Computed distance to the site's neighbours, substitution energy and change in volume per atom in gallium-doped crystals

The following table gives the distance to the site's neighbours, substitution energy and change in volume per atom of 11 gallium-doped crystals. Every value in it was calculated with PET-OMat-S in UPET 0.3.1.

```
crystal    crystal structure                                                                 defect  mean distance to neighbours (Å)  substitution energy (eV)  change in volume (%)
C                   I4_1/amd      Ga-doped, −1% biaxial strain in the (001) plane, cell of 32 atoms                            1.810                     8.482                  2.78
Al2O3                   C2/m                                             Ga-doped, cell of 30 atoms                            1.854                     2.948                  0.94
Mg2Zn5O7                 R3m                                             Ga-doped, cell of 42 atoms                            1.916                     0.027                  0.60
Si2GeSnO8               Immm                                             Ga-doped, cell of 48 atoms                            1.968                     0.055                 -1.06
GeSiC2                 P-4m2                                             Ga-doped, cell of 32 atoms                            2.028                     0.781                  0.50
MgZnO2                  R-3m                                             Ga-doped, cell of 32 atoms                            2.102                     0.920                  1.53
Mg2ZnO3                P-3m1                                             Ga-doped, cell of 24 atoms                            2.199                     1.414                  2.25
Al2AsP                    Cm  Ga-doped, −3.6% biaxial strain in the (11-20) plane, cell of 36 atoms                            2.394                     0.407                  0.01
Si5Ge2Sn                P3m1                                             Ga-doped, cell of 32 atoms                            2.416                     0.035                  0.00
Si4Ge5Sn                  Cm                                             Ga-doped, cell of 30 atoms                            2.471                    -0.043                  0.56
ZnSnSb2                I-42d                                             Ga-doped, cell of 32 atoms                            2.703                    -0.049                 -1.59
```

If I compare two crystals from the table, the one with the higher substitution energy more often than not has the smaller distance to the site's neighbours. Compare Ga-doped Mg2ZnO3 and Ga-doped Mg2Zn5O7. The substitution energy is 1.414 eV for Ga-doped Mg2ZnO3 and 0.027 eV for Ga-doped Mg2Zn5O7, the distance to the site's neighbours 2.199 Å and 1.916 Å. Here the crystal with the higher substitution energy has the larger distance to the site's neighbours, contrary to the trend.